# Results for point defects in crystals that contain cobalt: defect formation energy, outward shift of the neighbours and maximum shift of a host atom

Using UPET with PET-OMat-S, we computed defect formation energy, outward shift of the neighbours and maximum shift of a host atom for 16 point defects in crystals that contain cobalt. The values follow.

```
crystal    crystal structure                                                                         defect  defect formation energy (eV)  mean outward shift of neighbours (Å)  max. shift of a host atom (Å)
Fe4Co                   I4/m                                            Fe-on-Co antisite, cell of 25 atoms                         0.175                                  0.00                          0.005
Fe8Co3Ni               Pm-3m                                            Fe-on-Co antisite, cell of 24 atoms                         0.547                                  0.01                          0.011
BeCo               CsCl type                                                   Co vacancy, cell of 31 atoms                         1.677                                 -0.01                          0.023
Al3CoPtRh               P4mm                                            Rh-on-Pt antisite, cell of 24 atoms                        -0.294                                 -0.01                          0.025
AlFeCo2              Heusler                                            Fe-on-Al antisite, cell of 32 atoms                         1.302                                 -0.03                          0.028
FeCo                  P4/mmm          Fe vacancy, −3.6% biaxial strain in the (001) plane, cell of 31 atoms                         1.579                                 -0.03                          0.037
Al2CoCu               P4/mmm                                            Cu-on-Co antisite, cell of 32 atoms                         0.871                                  0.04                          0.041
CoNiSi4                 R-3m                             Co-on-Si antisite (10-fold site), cell of 24 atoms                         0.919                                 -0.01                          0.061
Co4Si3Ge                  R3                                            Co-on-Ge antisite, cell of 32 atoms                         0.895                                 -0.03                          0.132
CoSi2                   R-3m  Si-on-Co antisite, −2.25% biaxial strain in the (111) plane, cell of 24 atoms                         1.301                                  0.14                          0.154
CoPdTe4                 P2/m   Pd-on-Co antisite, −1.6% biaxial strain in the (001) plane, cell of 24 atoms                        -0.266                                  0.16                          0.196
CoAuAs2                P-3m1                                            Au-on-Co antisite, cell of 36 atoms                         1.380                                  0.17                          0.200
Co3Si2                 P-6m2                           Co vacancy (next to 5 Co and 6 Si), cell of 29 atoms                         1.310                                 -0.01                          0.204
HfCo2            cubic Laves                                            Co-on-Hf antisite, cell of 24 atoms                         1.550                                 -0.05                          0.252
CoCuSi4                 R-3m                                                   Cu vacancy, cell of 23 atoms                         0.694                                 -0.10                          0.332
CoCl2                      –                                            Cl vacancy, sheet, cell of 35 atoms                         1.737                                  0.34                          0.342
```

Across these crystals, the outward shift of the neighbours says little about the maximum shift of a host atom. Of all entries, the Cl vacancy in CoCl2 has the largest outward shift of the neighbours, at 0.34 Å, and the Cu vacancy in CoCuSi4 the smallest, at -0.10 Å.